### Results for crystals of space group Pm that contain nitrogen: lattice parameter b, mean nearest-neighbour distance and band gap

PBEsol calculations in SIESTA gave the lattice parameter b, mean nearest-neighbour distance and band gap listed here for 10 crystals of space group Pm that contain nitrogen.

```
crystal	b (Å)	mean nearest-neighbour distance (Å)	band gap (eV)
Si5GeN8	2.9466	1.7480	3.87
Si4GeSnN8	3.0257	1.7702	2.64
Ti3Si3N8	3.0466	1.7872	1.68
SiGeSnN4	3.1375	1.8339	1.55
HfSi2GeSn2N8	3.1903	1.8592	1.31
BaCdC2S2N2Cl2	4.1176	1.8839	2.38
Al2GaInN4	3.2299	1.9287	1.87
AlGa2BiN4	3.2673	1.9726	0.00
HfGeSn4N8	3.4049	1.9969	0.26
MgGaInSnN4	3.3872	2.0341	0.49
```

At the top of the range in mean nearest-neighbour distance stood MgGaInSnN4 with 2.0341 Å, and at the bottom Si5GeN8 with 1.7480 Å. Where the mean nearest-neighbour distance was larger, the lattice parameter b was mostly larger too. The comparison of AlGa2BiN4 with BaCdC2S2N2Cl2 ran the other way. With 1.9726 Å against 1.8839 Å, AlGa2BiN4 had the larger mean nearest-neighbour distance, yet its lattice parameter b of 3.2673 Å was smaller than the 4.1176 Å of BaCdC2S2N2Cl2.